The table below lists the minimum direct gap, ionisation energy and electron affinity of 9 films with (11-20) faces that contain nitrogen, all calculated with WC in GPAW. We did not relax the structures again here. They come from an earlier relaxation with PBE.

| crystal | crystal structure | film | minimum direct gap (eV) | ionisation energy (eV) | electron affinity (eV) |
|---|---|---|---|---|---|
| LiYNCl(11-20) | R3m | 7.0 Å | 2.0 | 3.7 | 1.7 |
| GaInAsN(11-20) | R3m | 3.8 Å | 2.0 | 5.3 | 3.5 |
| Ga3AlN4(11-20) | P3m1 | 8.0 Å | 1.8 | 5.8 | 4.0 |
| AlBPN(11-20) | P3m1 | 9.5 Å | 1.6 | 5.1 | 3.5 |
| GaAlN2(11-20) | R3m | 4.7 Å | 1.4 | 5.4 | 4.1 |
| B2PN(11-20) | R3m | 8.7 Å | 0.9 | 4.9 | 4.7 |
| AlGaPN(11-20) | R3m | 5.3 Å | 0.8 | 5.3 | 4.7 |
| Ga2AsN(11-20) | P3m1 | 7.3 Å | 0.6 | 5.0 | 4.4 |
| In2PN(11-20) | P3m1 | 5.8 Å | 0.6 | 5.2 | 4.6 |

Where the electron affinity is larger, the minimum direct gap is usually smaller. An exception to watch for is B2PN(11-20). Its electron affinity of 4.7 eV is above the 4.4 eV of Ga2AsN(11-20), and still its minimum direct gap (0.9 eV) is larger than that of Ga2AsN(11-20) (0.6 eV). If we take only the 4 crystals that contain phosphorus, the minimum direct gap averages 1.0 eV. Over the remaining crystals it averages 1.6 eV.